### Crystals that contain tellurium: computed volume per atom, minimum direct gap and density

The table below lists the volume per atom, minimum direct gap and density of 18 crystals that contain tellurium, calculated with r2SCAN in VASP.

```
crystal              volume per atom (Å³)  minimum direct gap (eV)  density (g/cm³)
ZnHgTeSe (Pmm2)                      28.9                    0.191             6.79
HgCdTe2 (Pmc2_1)                     35.4                    0.318             6.65
HgPbTeS (P3m1)                       35.0                    0.470             6.74
SnPb3Te4 (Cmmm)                      34.3                    0.636             7.57
Fe6TeSe5 (R32)                       18.4                    0.717             6.45
Zn6Te2Se3S (P3m1)                    24.1                    0.917             5.27
Cd4Te3S (Pmm2)                       32.5                    0.931             5.52
Cd6Te4SeS (C222)                     32.4                    0.997             5.54
Mg6Te5Se (C2/m)                      25.3                    1.055             4.72
LaScCu2Te2O2 (P4mm)                  18.7                    1.197             6.62
ZrTeO (P4/nmm)                       20.7                    1.201             6.29
ZnPb2Te2Se (P3m1)                    31.3                    1.203             7.20
Pb2TeSe (P3m1)                       40.3                    1.329             6.40
ZnTeO4 (P2/c)                        11.2                    1.831             6.37
Mg3ZnCd2Te6 (Cm)                     33.3                    1.859             4.69
Mg3Zn3Te5S (P3m1)                    29.2                    1.866             4.46
Mg4Te3Se (P-43m)                     31.7                    2.716             3.66
BaTeF6 (Fdd2)                        15.9                    5.996             4.93
```

Minimum direct gap and density run roughly against each other: the crystals with a larger minimum direct gap mostly have a lower density. An exception is found for ZnPb2Te2Se and Zn6Te2Se3S: ZnPb2Te2Se has the larger minimum direct gap of the two (1.203 eV against 0.917 eV), yet its density is higher (7.20 g/cm³ against 5.27 g/cm³). Averaged over the 3 crystals that contain mercury, the minimum direct gap comes to 0.326 eV, while the other crystals give a mean of 1.630 eV.